# Calculated lattice parameter a, formation energy and lattice parameter b of crystals of space group P2_1

For this part of the work we calculated the lattice parameter a, formation energy and lattice parameter b of 8 crystals of space group P2_1, using r2SCAN+rVV10 as implemented in the unnamed code, and the results are collected in the table below.

| crystal | a (Å) | formation energy (eV/atom) | b (Å) |
|---|---|---|---|
| YTaO4 | 5.134 | −3.54 | 5.18 |
| YNbO4 | 5.172 | −3.42 | 5.19 |
| GeSnF4 | 5.205 | −2.33 | 4.59 |
| Ru2SiGe | 4.759 | −0.46 | 4.77 |
| Pd2SiGe | 4.901 | −0.32 | 4.64 |
| Co2SiGe | 4.466 | −0.27 | 4.47 |
| NiRuGe2 | 4.697 | −0.26 | 4.77 |
| Ni2SiGe | 4.572 | −0.22 | 4.51 |

- The formation energy ranges from −3.54 eV/atom for YTaO4 up to −0.22 eV/atom for Ni2SiGe.
- In most cases, the crystals whose formation energy is higher are those whose lattice parameter a is smaller.
- The comparison between GeSnF4 and YTaO4 runs the other way. Although the formation energy of GeSnF4 is higher, at −2.33 eV/atom against −3.54 eV/atom, its lattice parameter a is larger, at 5.205 Å against 5.134 Å.
- The mean formation energy of the 4 crystals that contain silicon is −0.32 eV/atom. The crystals that remain have a mean formation energy of −2.39 eV/atom.